For 15 crystals of three elements, the volume per atom, elastic constant C11 and elastic constant C33 were calculated with PET-OMat-S in UPET 0.3.1 and are given in the table.

```
crystal,volume per atom (Å³),C11 (GPa),C33 (GPa)
GaAgTe2 (P-4m2),31.80,63.3,55.84
GaIn4Sb5 (R3m),35.29,65.9,74.64
LiCdCu6 (P4/mmm),12.97,128.9,107.13
YZn2Si2 (P-3m1),19.53,137.0,113.32
Pd2RuBi3 (R-3c),22.42,126.2,145.54
CdFe6Si (R-3m),12.27,156.7,165.59
Al6Co2Ni (P-3m1),15.14,168.7,166.34
CuPtTe2 (P4/mmm),21.28,114.3,177.68
CoNi4Si10 (I4/mmm),13.15,211.2,183.49
CoCu2Ag (P-6m2),13.25,204.7,210.12
TaAl2Rh (P4/mmm),15.39,244.1,237.68
AlFe2Co (P4/mmm),11.90,165.9,245.17
PtIrSi2 (P4/mmm),14.05,225.3,249.29
TaVO4 (P-42_1m),11.52,277.6,377.57
CrFeB4 (P-6m2),7.86,428.8,790.08
```

A higher elastic constant C11 mostly goes with a smaller volume per atom in this table. An exception appears when TaAl2Rh is compared with CdFe6Si. With an elastic constant C11 of 244.1 GPa against 156.7 GPa, TaAl2Rh has the higher elastic constant C11, while its volume per atom (15.39 Å³) is larger than that of CdFe6Si (12.27 Å³). A similar exception appears for Al6Co2Ni relative to LiCdCu6. Its elastic constant C11 is higher (168.7 GPa against 128.9 GPa), while its volume per atom is larger (15.14 Å³ against 12.97 Å³). GaIn4Sb5 has the largest volume per atom in the set, 35.29 Å³, while CrFeB4 has the smallest volume per atom, 7.86 Å³. The 3 crystals that contain iron have a mean volume per atom of 10.68 Å³. The others have a mean volume per atom of 18.82 Å³.